## Crystals that contain silver: formation energy and density of states near the Fermi level

For 10 crystals that contain silver we have calculated the formation energy and density of states near the Fermi level with PBEsol, and the runs were done in SIESTA 5.4.2. The results are tabulated below. The column of mean atomic mass comes from the chemical formula, not from the calculations.

```
crystal     structure  formation energy (eV/atom)  mean atomic mass (u)  DOS within 0.2 eV of the Fermi level (states/eV per atom)
Al2CuAg          Pmm2                      −0.075                  56.3                                                        0.2
Ag5Au3             Pm                      −0.026                 141.3                                                        0.3
Ag2AuSn        P4/mmm                      −0.059                 132.9                                                        0.3
NiCuAgBi        F-43m                       0.339                 109.8                                                        0.4
In2Ag          I4/mcm                      −0.040                 112.5                                                        0.4
KAgMo2C2        P-6m2                       0.498                  60.5                                                        0.6
Ni4AgAuSn2        R3m                       0.095                  97.1                                                        0.6
Mn3Zn2Ag         Cmmm                       0.173                  67.2                                                        0.9
Ag2Cl3           R-3c                      −0.496                  64.4                                                        1.1
Zr4CoAg          I422                      −0.081                  88.6                                                        1.2
```

In this table there is no clear relation between density of states near the Fermi level and formation energy. Of the crystals listed, KAgMo2C2 has the highest formation energy, at 0.498 eV/atom, whilst Ag2Cl3 has the lowest, at −0.496 eV/atom.